### Crystals that contain sodium, calculated minimum optical phonon frequency, maximum zone-centre phonon frequency without LO shift and mean nearest-neighbour distance

Using SevenNet 0.13.0 with SevenNet-l3i5, we computed the minimum optical phonon frequency, maximum zone-centre phonon frequency without LO shift and mean nearest-neighbour distance of 14 crystals that contain sodium. The table gives the values.

```
crystal              min. optical phonon at Γ (cm⁻¹)  max. phonon at Γ, no LO shift (cm⁻¹)  mean nearest-neighbour distance (Å)
NaTa2HO6 (R3)                                  −1415                                  1188                               1.8371
NaNbAl2O6 (P4mm)                                 −92                                   880                               1.9318
Na2TaNbO6 (P4/mmm)                              −153                                   848                               2.1608
NaLaHf2O6 (P4/mmm)                               −84                                   759                               2.2091
Na2Ta2S3O3 (R3)                                  −55                                   718                               2.2233
Na2Ca6BiSbO12 (R-3)                              103                                   623                               2.1751
Na3Sc3Ga2N6 (P-6)                                 94                                   592                               2.0286
NaSmO2 (P6_3/mmc)                                −61                                   579                               2.2006
Na2SnPbO4 (P-6m2)                                 55                                   574                               2.1928
Na2LiCuSe2 (P-6m2)                                49                                   424                               2.6595
Na3AsS4 (P-42_1c)                                 16                                   383                               2.4702
NaLiS2 (P6_3/mmc)                                 43                                   373                               2.4955
NaLiY2Se4 (Cm)                                    64                                   242                               2.8108
NaMn2InSe4 (I-42m)                                50                                   191                               2.6142
```

At the top of the range for mean nearest-neighbour distance was NaLiY2Se4 with 2.8108 Å. At the bottom was NaTa2HO6 with 1.8371 Å. As a tendency, a larger mean nearest-neighbour distance went with a lower maximum zone-centre phonon frequency without LO shift in this table. NaLaHf2O6 and Na3Sc3Ga2N6 went against the tendency. The mean nearest-neighbour distance was larger for NaLaHf2O6 (2.2091 Å) than for Na3Sc3Ga2N6 (2.0286 Å), while the maximum zone-centre phonon frequency without LO shift of NaLaHf2O6 (759 cm⁻¹) was higher than that of Na3Sc3Ga2N6 (592 cm⁻¹). The trend also failed for Na2Ta2S3O3 and Na2SnPbO4. Although Na2Ta2S3O3 had a larger mean nearest-neighbour distance than Na2SnPbO4 (2.2233 Å vs. 2.1928 Å), the maximum zone-centre phonon frequency without LO shift of Na2Ta2S3O3 (718 cm⁻¹) was higher than that of Na2SnPbO4 (574 cm⁻¹). In the phonon table, negative frequencies stood for imaginary ones, which meant that the structure was not stable in this form.